Here I have collected band gap, lattice parameter a and lattice parameter b for 7 crystals of space group Pmma that contain nitrogen. All values were calculated with rev-vdW-DF2, using VASP.

| crystal | band gap (eV) | a (Å) | b (Å) |
|---|---|---|---|
| AlBN2 | 2.35 | 6.759 | 2.7553 |
| GaBN2 | 2.24 | 6.736 | 2.7782 |
| GaAlN2 | 1.51 | 7.167 | 3.1513 |
| InAlN2 | 0.66 | 6.995 | 3.2803 |
| InBN2 | 0.30 | 6.394 | 2.8445 |
| AlPN2 | 0.00 | 5.685 | 3.3120 |
| BSbN2 | 0.00 | 6.159 | 2.8250 |

On the whole, the band gap rises with the lattice parameter a: where the lattice parameter a is larger, the band gap is mostly larger too. GaAlN2 and AlBN2 go against this tendency. GaAlN2 has the larger lattice parameter a (7.167 Å against 6.759 Å), yet its band gap is smaller (1.51 eV against 2.35 eV).

The same kind of departure appears for InAlN2 and GaBN2. Here InAlN2 reaches a larger lattice parameter a, 6.995 Å as opposed to 6.736 Å, and still its band gap is smaller, at 0.66 eV compared with 2.24 eV for GaBN2. For AlBN2 2.35 eV, GaBN2 2.24 eV, InBN2 0.30 eV, only one element changes, moving down a group, and the band gap falls throughout.